## Crystals that contain ruthenium: mean nearest-neighbour distance and formation energy

We list below the mean nearest-neighbour distance and formation energy of 11 crystals that contain ruthenium. None of these numbers is measured: all come from HSE06 calculations run in the unnamed plane-wave code.

```
crystal,structure,mean nearest-neighbour distance (Å),formation energy (eV/atom)
PdRuO2,R-3m,2.00,-0.5926
BaCaGaRuO6,F-43m,2.11,-2.0204
BaCaInRuO6,F-43m,2.13,-1.9243
Al3Ru2,P-3m1,2.48,-0.5629
Al3NiRu2,P4/mmm,2.53,-0.8500
Al4RuOs,Pmc2_1,2.56,-0.6589
ZrRuSi,P-62m,2.57,-1.1036
Al5Ru,Pmmm,2.59,-0.3043
RuMo2,I4/mmm,2.65,0.2244
RuSn2,I4/mcm,2.77,-0.1994
InRuPb,Imma,2.79,0.1347
```

The formation energy is highest for RuMo2, at 0.2244 eV/atom, and lowest for BaCaGaRuO6, at -2.0204 eV/atom. In most of the table, the formation energy grows with the mean nearest-neighbour distance, so that a larger mean nearest-neighbour distance tends to come with a higher formation energy. ZrRuSi and PdRuO2 go against the tendency. Although the mean nearest-neighbour distance of ZrRuSi is larger (2.57 Å versus 2.00 Å), its formation energy is lower than that of PdRuO2 (-1.1036 eV/atom versus -0.5926 eV/atom). If we take the 3 crystals that contain oxygen, their formation energy averages -1.5124 eV/atom. For the rest of the table the average is -0.4150 eV/atom.